# Crystals that contain potassium compared by width of the top valence band, density and minimum direct gap

Each of the 10 crystals that contain potassium in the table has its width of the top valence band, density and minimum direct gap listed, as calculated with r2SCAN in the unnamed plane-wave code.

```
crystal,structure,top valence band width (eV),density (g/cm³),minimum direct gap (eV)
KNbO3,P4mm,1.43,4.60,2.90
KTaO3,cubic perovskite,1.10,7.01,3.27
KNbO3,cubic perovskite,1.10,4.68,2.63
KI,rock salt,0.58,3.09,4.58
KBr,rock salt,0.53,2.74,5.07
KCl,rock salt,0.48,1.99,5.82
KF,rock salt,0.35,2.57,6.91
KTlS2O8,R32,0.32,4.28,2.71
K3P,P6_3/mmc,0.30,1.76,0.71
KF,zinc blende,0.21,1.91,5.95
```

The density and the width of the top valence band tend to rise together: a higher density usually comes with a larger width of the top valence band. An exception appears with KTlS2O8 (density 4.28 g/cm³, width of the top valence band 0.32 eV) and KBr (density 2.74 g/cm³, width of the top valence band 0.53 eV): the crystal with the higher density, KTlS2O8, has the smaller width of the top valence band.